Lattice parameter a, density and lattice parameter b in a set of crystals of space group Pc that contain sulfur

Here are 7 crystals of space group Pc that contain sulfur. For each one the table gives the lattice parameter a, density and lattice parameter b. These are calculated values, from PET-MAD-S 1.6 runs in UPET.

| crystal | a (Å) | density (g/cm³) | b (Å) |
|---|---|---|---|
| CdCu2SnSe2S2 | 6.884 | 5.3 | 8.098 |
| GeSeS | 6.225 | 3.9 | 8.186 |
| Ru2SnSeS2 | 6.180 | 7.2 | 6.070 |
| ZrWS4 | 6.080 | 5.8 | 6.029 |
| HfWS4 | 6.030 | 7.2 | 6.014 |
| ZrTiS4 | 6.010 | 3.9 | 6.236 |
| Pd2TeSeS2 | 5.750 | 5.8 | 5.866 |

The lattice parameter a ranges from 5.750 Å for Pd2TeSeS2 to 6.884 Å for CdCu2SnSe2S2. Crystals with a larger lattice parameter a tend to have a larger lattice parameter b as well. The rule is not strict. ZrWS4 and ZrTiS4 break the pattern. With 6.080 Å against 6.010 Å, ZrWS4 has the larger lattice parameter a. Its lattice parameter b of 6.029 Å is smaller than the 6.236 Å of ZrTiS4. GeSeS has a lattice parameter a of 6.225 Å, and Ru2SnSeS2 one of 6.180 Å. That is nearly the same. Yet the lattice parameter b is 8.186 Å for GeSeS and 6.070 Å for Ru2SnSeS2.